Calculations with PBE+D3(BJ) in GPAW supply the density of states near the Fermi level, mean nearest-neighbour distance and density of 13 crystals of space group P-6m2, which the following table sets side by side. One column, the mean atomic mass, stands apart: the formula determines it, not the calculations.

```
crystal     mean atomic mass (u)  DOS within 0.2 eV of the Fermi level (states/eV per atom)  mean nearest-neighbour distance (Å)  density (g/cm³)
BiSbTe4                    140.2                                                       0.70                                3.109              7.6
YSbTe4                     120.2                                                       0.60                                3.052              6.3
TaTeS                      113.5                                                       1.11                                2.639              8.8
ScTaTe2Se2                 106.5                                                       0.89                                2.730              7.2
NbTeSe                      99.8                                                       1.07                                2.690              7.2
ScNbTe2Se2                  91.8                                                       0.96                                2.728              6.2
TiWSe4                      91.3                                                       0.24                                2.542              7.4
TaSbAs2Cl2                  87.2                                                       0.51                                2.759              7.0
SnSeS                       76.6                                                       0.41                                2.721              5.6
TaWO4                       71.5                                                       0.50                                2.063              9.9
NbSbAs2F2                   67.1                                                       0.30                                2.582              6.3
AgGaS2                      60.4                                                       0.37                                2.368              4.4
VSbAs2F2                    60.1                                                       0.37                                2.512              6.0
```

The density of states near the Fermi level ranges from 0.24 states/eV per atom for TiWSe4 up to 1.11 states/eV per atom for TaTeS. Crystals with a higher mean atomic mass mostly have a higher density of states near the Fermi level as well. With a mean atomic mass of 140.2 u, BiSbTe4 outranks NbTeSe at 99.8 u. Its density of states near the Fermi level, however, comes out lower: 0.70 states/eV per atom for BiSbTe4 against 1.07 states/eV per atom for NbTeSe. YSbTe4 and ScNbTe2Se2 break the pattern too. YSbTe4 has the higher mean atomic mass, 120.2 u against 91.8 u, yet its density of states near the Fermi level of 0.60 states/eV per atom is lower than the 0.96 states/eV per atom of ScNbTe2Se2. The mean atomic mass barely separates ScNbTe2Se2 (91.8 u) from TiWSe4 (91.3 u). The density of states near the Fermi level does, with 0.96 states/eV per atom against 0.24 states/eV per atom.